# Computed maximum gap near the Fermi level, distance to the site's neighbours and change in volume per atom for point defects in crystals that contain cadmium

I calculated the maximum gap near the Fermi level, distance to the site's neighbours and change in volume per atom of 10 point defects in crystals that contain cadmium with r2SCAN+D3(BJ)-ATM, running the unnamed code, and set out the values in the table below.

```
crystal,crystal structure,defect,max. gap near the Fermi level (eV),mean distance to neighbours (Å),change in volume (%)
Zn2CdHgTe2Se2,Pm,25% Sb,0.32,2.93,2.0
In2CdTe4,I-4,"Sb-doped, cell of 35 atoms",1.20,3.00,1.2
Mg3Cd3Se5S,P3m1,"Cl-doped, cell of 48 atoms",1.68,2.74,0.7
ZnCdHgS3,Cm,"As-doped, cell of 36 atoms",0.88,2.55,0.5
CdTe,wurtzite,"Ga-doped, cell of 36 atoms",0.92,2.78,0.0
Zn3Cd2Te2S3,R3m,"Cl-doped, cell of 40 atoms",0.79,2.66,-0.1
ZnCdTe2,R3m,14.3% Al,1.36,2.64,-0.3
ZnCdSe2,P3m1,"As-doped, cell of 36 atoms",1.26,2.45,-0.3
Zn3CdO4,P3m1,4.17% Al,0.23,1.80,-0.4
Cd6Se5S,R3,16.7% Ag,1.02,2.59,-1.6
```

I have looked for a pattern linking distance to the site's neighbours and maximum gap near the Fermi level in these data and found none that is clear.